# Computed outward shift of the neighbours, maximum atomic spin moment and maximum shift of a host atom of point defects in crystals that contain oxygen

Below are outward shift of the neighbours, maximum atomic spin moment and maximum shift of a host atom for 10 point defects in crystals that contain oxygen. Every value comes from r2SCAN calculations done in the unnamed code.

```
crystal     crystal structure                                      defect  mean outward shift of neighbours (Å)  max. spin moment of an atom (μB)  max. shift of a host atom (Å)
Ba2TiPbO6                P4mm                Ba vacancy, cell of 29 atoms                                  0.11                              0.62                           0.33
Ba2RuPbO6                I4/m         Pb-on-Ba antisite, cell of 30 atoms                                  0.00                              1.82                           0.39
Mg14Ge5O24               Pbam  Mg vacancy (site 6 of 6), cell of 85 atoms                                  0.14                              0.56                           0.26
NaCNO                     R3m                 N vacancy, cell of 51 atoms                                 -0.37                              0.18                           0.37
ZrO2                   P2_1/c                Zr vacancy, cell of 23 atoms                                  0.19                              0.81                           0.65
ZnAlInO4                  R3m                Al vacancy, cell of 48 atoms                                  0.29                              0.43                           0.41
BiFeO3                    R3c                Fe vacancy, cell of 39 atoms                                  0.18                              3.77                           0.27
ZrTi3O8                  P2/m   O vacancy (site 2 of 4), cell of 47 atoms                                  0.29                              0.26                           0.30
MnCr2O4                spinel   O vacancy (site 2 of 2), cell of 27 atoms                                 -0.08                              4.02                           0.25
Hf2SiSnO8               I-4m2                Sn vacancy, cell of 47 atoms                                  0.05                              0.73                           0.19
```

Range of maximum atomic spin moment: from 0.18 μB for the N vacancy in NaCNO up to 4.02 μB for the O vacancy in MnCr2O4. Across these crystals, maximum shift of a host atom and maximum atomic spin moment do not follow each other in any evident way.